Results for crystals of three elements: volume per atom and Poisson's ratio

Below you will find volume per atom and Poisson's ratio of 9 crystals of three elements. The numbers come from PBE calculations run in the unnamed plane-wave code.

```
crystal  structure  volume per atom (Å³)  Poisson's ratio
AuPS4          I-4                23.980            0.281
K2NiO2      I4/mmm                20.666            0.276
Ti2GeO6         C2                18.249            0.049
KBiO2         R-3m                17.988            0.268
MnFePt6      Fm-3m                15.049            0.323
GaInN2          Cm                13.811            0.283
AlInO3        C2/m                12.201            0.301
TiNbN2       Fd-3m                10.194            0.275
Al2MoO6   P4_2/mnm                 9.864            0.253
```

The highest Poisson's ratio in the table belongs to MnFePt6, at 0.323, and the lowest to Ti2GeO6, at 0.049. Knowing the volume per atom of a crystal here tells you little about its Poisson's ratio. Although Ti2GeO6 and KBiO2 nearly match in volume per atom, at 18.249 Å³ and 17.988 Å³, they are well apart in Poisson's ratio, at 0.049 and 0.268.